# Computed distance to the site's neighbours, change in volume per atom and substitution energy of silver-doped crystals that contain tin

We calculated the distance to the site's neighbours, change in volume per atom and substitution energy of 8 silver-doped crystals that contain tin with r2SCAN+rVV10. The calculations were run in the unnamed plane-wave code, and the results are collected in the table below.

| crystal | crystal structure | defect | mean distance to neighbours (Å) | change in volume (%) | substitution energy (eV) |
|---|---|---|---|---|---|
| Au2PdSn3 | R-3c | Ag-doped, cell of 24 atoms | 2.858 | 1.3 | 1.2 |
| CdCu2SnTe2Se2 | Fmm2 | Ag-doped, cell of 32 atoms | 2.678 | 1.5 | 0.2 |
| NiCuPd4Sn2 | Pmmm | Ag-doped, cell of 32 atoms | 2.793 | 1.7 | 0.5 |
| SnO | P4/nmm | Ag-doped, cell of 32 atoms | 2.464 | -2.9 | 1.8 |
| ZnSnAs2 | I-42d | Ag-doped, cell of 32 atoms | 2.530 | 0.7 | 1.4 |
| Cu2ZnSnS4 | I-42m | Ag-doped, cell of 40 atoms | 2.493 | 1.4 | 0.5 |
| SnS2 | CdI2 type | Ag-doped, cell of 27 atoms | 2.525 | -1.5 | 3.0 |
| CuSn | NiAs type | Ag-doped, cell of 32 atoms | 2.739 | 1.5 | 0.4 |

Of the crystals listed, Ag-doped SnS2 has the highest substitution energy, at 3.0 eV, and Ag-doped CdCu2SnTe2Se2 has the lowest substitution energy, at 0.2 eV. The change in volume per atom and the substitution energy tend to run in opposite directions here. Where the change in volume per atom is larger, the substitution energy is mostly lower. Compare Ag-doped NiCuPd4Sn2 with Ag-doped CdCu2SnTe2Se2: the change in volume per atom of Ag-doped NiCuPd4Sn2 is larger (1.7 % against 1.5 %), while its substitution energy is higher (0.5 eV against 0.2 eV). This runs against the tendency. The 4 crystals that contain copper have a mean substitution energy of 0.4 eV. For the others the mean is 1.9 eV.

Defect energies in this table are for neutral defects, with atoms exchanged with the pure elements.